The table below lists the lattice parameter a and density of 14 crystals with the Heusler structure that contain silicon, as calculated with r2SCAN in GPAW 26.7.0. The mean atomic mass is not a result of the calculations but follows directly from the chemical formula.

```
crystal  mean atomic mass (u)  a (Å)  density (g/cm³)
Li2CdSi                  38.6   6.32              4.1
LiCu2Si                  40.5   5.72              5.7
LiNi2Si                  38.1   5.50              6.1
LiCo2Si                  38.2   5.43              6.3
LiAg2Si                  62.7   6.25              6.8
MnCo2Si                  50.2   5.60              7.6
Ni2SiGe                  54.5   5.74              7.7
LiPd2Si                  62.0   5.92              7.9
Ni2CuSi                  52.3   5.57              8.0
CrRu2Si                  70.6   5.89              9.2
Ru2SiGe                  75.7   5.93              9.6
Ni2AuSi                  85.6   5.87             11.2
MgIr2Si                 109.2   5.99             13.5
LiIr2Si                 104.9   5.79             14.4
```

The highest density in the table is found for LiIr2Si, at 14.4 g/cm³, and the lowest density for Li2CdSi, at 4.1 g/cm³. A tendency can be seen in the table: where the density is higher, the mean atomic mass is usually higher too. Exceptions do occur. For Ni2CuSi, a density of 8.0 g/cm³ is found together with a mean atomic mass of 52.3 u, and for LiAg2Si, a density of 6.8 g/cm³ together with a mean atomic mass of 62.7 u. Thus Ni2CuSi has the higher density, but its mean atomic mass is lower. That LiAg2Si is less dense than Ni2CuSi follows from the volumes per atom, 15.24 Å³ and 10.80 Å³. The larger volume of LiAg2Si outweighs the effect of its heavier atoms.